**Maximum shift of a host atom and outward shift of the neighbours across point defects in crystals that contain cadmium**

The table below lists the calculated maximum shift of a host atom and outward shift of the neighbours of 19 point defects in crystals that contain cadmium. All values were obtained with MACE-MPA-0 in MACE.

| crystal | crystal structure | defect | max. shift of a host atom (Å) | mean outward shift of neighbours (Å) |
|---|---|---|---|---|
| Cd2Sn3O8 | C2/m | Cd-on-Sn antisite (site 2 of 2), cell of 26 atoms | 0.163 | 0.142 |
| Mg2ZnCdS4 | R3m | Mg-on-Zn antisite, cell of 32 atoms | 0.064 | 0.062 |
| MgZn4CdO6 | Pmm2 | O vacancy (next to 1 Cd and 3 Zn), cell of 23 atoms | 0.483 | -0.177 |
| CdSnO3 | R3c | Sn-on-Cd antisite, cell of 40 atoms | 0.208 | -0.197 |
| CdTe | zinc blende | Cd-on-Te antisite, cell of 32 atoms | 0.014 | -0.014 |
| Zn5Cd2O7 | R3m | O vacancy (site 6 of 7), cell of 41 atoms | 0.530 | -0.172 |
| Mg2Zn2CdO5 | R3m | O vacancy (next to 4 Mg), cell of 29 atoms | 0.086 | 0.055 |
| Zn2CdTe3 | P3m1 | Cd-on-Te antisite (next to 1 Cd and 3 Zn), cell of 24 atoms | 0.093 | 0.056 |
| Mg3Cd3Te5Se | P3m1 | Cd-on-Te antisite (site 1 of 5), cell of 36 atoms | 0.175 | 0.021 |
| MgCd5Te3S3 | Pm | S vacancy (next to 2 Cd and 2 Mg), cell of 23 atoms | 0.773 | -0.087 |
| Cd2SnO4 | Imma | Cd vacancy (6-fold site), cell of 27 atoms | 0.092 | 0.082 |
| ZnCd5O6 | P-3m1 | Zn-on-Cd antisite (site 2 of 3), cell of 36 atoms | 0.134 | -0.134 |
| Cd3CoS4 | Amm2 | S vacancy (next to 2 Cd and 2 Co), cell of 31 atoms | 0.901 | 0.677 |
| CdBiS2Br | C2/m | Bi vacancy, cell of 29 atoms | 0.998 | 0.140 |
| MnCdSe2 | Cm | Mn-on-Cd antisite, cell of 32 atoms | 0.124 | -0.111 |
| Mg6CdFeO8 | P4/mmm | O vacancy (next to 1 Cd, 1 Fe and 4 Mg), cell of 31 atoms | 0.697 | -0.093 |
| Mg3CdO4 | Pm | Cd vacancy, cell of 31 atoms | 0.306 | 0.112 |
| ScInCdO4 | Imma | Sc-on-Cd antisite, cell of 28 atoms | 0.183 | -0.168 |
| Zn3Cd2S5 | R3m | S-on-Cd antisite (site 1 of 2), cell of 30 atoms | 0.342 | -0.040 |

Among these crystals, the Bi vacancy in CdBiS2Br has the largest maximum shift of a host atom, at 0.998 Å, and the Cd-on-Te antisite in CdTe the smallest, at 0.014 Å. No consistent connection between outward shift of the neighbours and maximum shift of a host atom can be read from these values. Similar outward shifts of the neighbours of 0.142 Å and 0.140 Å conceal a clear difference in maximum shift of a host atom between the Cd-on-Sn antisite in Cd2Sn3O8 and the Bi vacancy in CdBiS2Br: 0.163 Å compared with 0.998 Å. A mean maximum shift of a host atom of 0.616 Å is found for the 5 entries that contain sulfur, compared with 0.235 Å for the rest.